The table lists the volume per atom and density of 11 crystals of space group P4/mmm, as calculated with PBE in VASP. Values of the mean atomic mass derive from the formula rather than from the calculations.

| crystal | volume per atom (Å³) | mean atomic mass (u) | density (g/cm³) |
|---|---|---|---|
| GaBiO4 | 11.4 | 57 | 8.3 |
| DyBe2F2 | 13.1 | 44 | 5.6 |
| ScB2P3 | 14.1 | 27 | 3.1 |
| Be3CdS2 | 17.8 | 34 | 3.2 |
| Zn2Si3N | 18.0 | 38 | 3.5 |
| Si3Br | 18.2 | 41 | 3.7 |
| LaAgS2 | 23.9 | 78 | 5.4 |
| CdSnSe2 | 24.8 | 97 | 6.5 |
| Ge5Sn | 27.1 | 80 | 4.9 |
| CaHf | 27.6 | 109 | 6.6 |
| Pb4F | 29.2 | 170 | 9.6 |

Where the volume per atom is larger, the mean atomic mass is usually higher too. An exception is Be3CdS2: its volume per atom is larger than that of GaBiO4 (17.8 Å³ against 11.4 Å³), yet its mean atomic mass is lower (34 u against 57 u).

The tendency is likewise not followed by Zn2Si3N when compared with DyBe2F2. With 18.0 Å³ against 13.1 Å³, the volume per atom of Zn2Si3N is larger, while its mean atomic mass of 38 u is lower than the mean atomic mass of 44 u found for DyBe2F2. The largest volume per atom in the table is found for Pb4F (29.2 Å³), the smallest for GaBiO4 (11.4 Å³).